In the table, 9 point defects in crystals that contain sulfur are listed together with their change in volume per atom and distance to the site's neighbours, obtained from PBEsol calculations performed in Quantum ESPRESSO.

```
crystal      crystal structure                      defect  change in volume (%)  mean distance to neighbours (Å)
BaPS3                   P2_1/c                      25% Ge                   1.4                            2.249
TiSn3S8                   R-3m   P-doped, cell of 24 atoms                   1.3                            2.587
TiS2                  I4_1/amd  Ga-doped, cell of 24 atoms                   0.9                            2.451
Zn2Cd4Se5S                P3m1  Au-doped, cell of 36 atoms                   0.4                            2.574
Cd3SeS2                   P3m1  As-doped, cell of 36 atoms                  -0.1                            2.578
Pb2SeS                  P4/nmm                       25% P                  -1.2                            2.954
Zn3Hg3Se2S4               P3m1   P-doped, cell of 36 atoms                  -1.2                            2.424
Zn4Cd2SeS5                P3m1  Cu-doped, cell of 36 atoms                  -2.1                            2.311
HfTiS4                    Cmmm   V-doped, cell of 24 atoms                  -3.3                            2.364
```

No clear relation between change in volume per atom and distance to the site's neighbours is apparent in this table. Of the crystals listed, Pb2SeS with 25% P has the largest distance to the site's neighbours, 2.954 Å, and BaPS3 with 25% Ge has the smallest distance to the site's neighbours, 2.249 Å.